Calculated Debye temperature and volume per atom of crystals that contain tungsten

Below are Debye temperature and volume per atom for 9 crystals that contain tungsten, as obtained from calculations with GFN1-xTB in tblite.

| crystal | structure | elastic Debye temperature (K) | volume per atom (Å³) |
|---|---|---|---|
| Zr2HfWS8 | C2/m | 187 | 22.79 |
| ZrWS4 | Pc | 286 | 19.33 |
| TaW7 | Cmmm | 360 | 17.03 |
| TaNbW12 | Cmmm | 363 | 16.74 |
| NbW6 | Fmmm | 366 | 16.92 |
| CrW7 | C2/m | 367 | 16.49 |
| TaW12Mo | P-1 | 373 | 16.82 |
| TaW6 | C2/m | 377 | 16.59 |
| TaW7 | P2/m | 377 | 16.73 |

Volume per atom and Debye temperature tend to move in opposite directions here. Crystals with a larger volume per atom mostly show a lower Debye temperature. The tendency does not hold for TaW7 (P2/m) compared with CrW7. With volume per atom values of 16.73 Å³ and 16.49 Å³, their Debye temperatures are 377 K and 367 K, so the Debye temperature of TaW7 (P2/m) is higher. Of the crystals listed, 5 contain tantalum. Their mean Debye temperature is 370 K, against 302 K for the others.